# Effective electron mass and band gap across crystals that contain strontium

The following table gives effective electron mass and band gap for 10 crystals that contain strontium. The values were obtained from SCAN calculations performed with VASP. The structures used here are those obtained from an earlier relaxation with r2SCAN. The mean atomic mass column follows from the formulas and is not an outcome of the calculations.

<table>
<tr><th>crystal</th><th>mean atomic mass (u)</th><th>electron mass (mₑ)</th><th>band gap (eV)</th></tr>
<tr><td>Sr3ZrHf2O9 (P4/mmm)</td><td>57</td><td>0.53</td><td>4.033</td></tr>
<tr><td>SrTi2SnO6 (Amm2)</td><td>40</td><td>0.90</td><td>2.094</td></tr>
<tr><td>Sr3Hf2TiO9 (P4/mmm)</td><td>54</td><td>0.73</td><td>2.285</td></tr>
<tr><td>Sr2SiGeO6 (P4/mmm)</td><td>37</td><td>0.26</td><td>1.764</td></tr>
<tr><td>Sr3Hf2SnO9 (P4/mmm)</td><td>59</td><td>0.43</td><td>3.685</td></tr>
<tr><td>SrTi2PbO6 (Amm2)</td><td>49</td><td>0.79</td><td>2.731</td></tr>
<tr><td>BaSrZrPbO6 (F-43m)</td><td>62</td><td>0.38</td><td>2.860</td></tr>
<tr><td>Sr2SiGeO6 (Pmma)</td><td>37</td><td>0.27</td><td>1.579</td></tr>
<tr><td>SrZr2PbO6 (P4/mmm)</td><td>57</td><td>0.83</td><td>3.392</td></tr>
<tr><td>SrHfSi3O9 (P-6c2)</td><td>35</td><td>0.51</td><td>5.310</td></tr>
</table>

- The effective electron mass ranges from 0.26 mₑ for Sr2SiGeO6 (P4/mmm) to 0.90 mₑ for SrTi2SnO6.
- Comparing band gap with effective electron mass across the table reveals no clear trend.
- Separating the table into the 3 crystals that contain titanium and the rest gives mean values of effective electron mass of 0.81 mₑ and 0.46 mₑ, respectively.